The density of states near the Fermi level and net spin moment per atom of 18 crystals of three elements, calculated at the LDA level with VASP 6.6.1, are listed in the table. The geometries used here were obtained from an earlier relaxation with PBEsol. The values of the mean atomic mass are derived from the composition alone and are not results of the calculations.

| crystal | structure | DOS within 0.2 eV of the Fermi level (states/eV per atom) | mean atomic mass (u) | net moment per atom (μB) |
|---|---|---|---|---|
| CrNiB8 | C2/m | 0.45 | 20 | 0.000 |
| TiCoGe | P-62m | 0.85 | 60 | 0.000 |
| MnCrB8 | P2/m | 0.28 | 19 | 0.039 |
| Co3RuSi4 | R3 | 0.70 | 49 | 0.057 |
| Co3Sn2S2 | R-3m | 0.61 | 68 | 0.105 |
| TiNbO4 | P4/mmm | 0.70 | 34 | 0.154 |
| Na2CuO2 | P-3m1 | 0.47 | 28 | 0.200 |
| CrSnF6 | R-3 | 0.33 | 36 | 0.447 |
| Co2Cu3Ag | Pm | 0.90 | 69 | 0.474 |
| CsMnP | P4/nmm | 0.97 | 73 | 0.521 |
| TiCrN2 | P4/mmm | 0.64 | 32 | 0.550 |
| VCo2Sn | Heusler | 1.56 | 72 | 0.606 |
| MnPdTe2 | P-3m1 | 0.66 | 104 | 0.837 |
| V3Fe3Co2 | P-4m2 | 1.18 | 55 | 0.963 |
| MnAlCo2 | Heusler | 0.54 | 50 | 1.001 |
| Mn3Zn4Ni | Cmmm | 0.75 | 61 | 1.042 |
| Mn2Ni3Pt3 | P4mm | 1.14 | 109 | 1.060 |
| Fe4Co3Ni | Im-3m | 1.21 | 57 | 2.028 |

With 1.56 states/eV per atom, the density of states near the Fermi level of VCo2Sn is the highest in the set. The lowest density of states near the Fermi level, 0.28 states/eV per atom, is calculated for MnCrB8. Crystals with a higher mean atomic mass tend to show a higher density of states near the Fermi level as well. An exception is provided by MnPdTe2 and V3Fe3Co2: MnPdTe2 has the higher mean atomic mass (104 u against 55 u), yet its density of states near the Fermi level is lower (0.66 states/eV per atom against 1.18 states/eV per atom).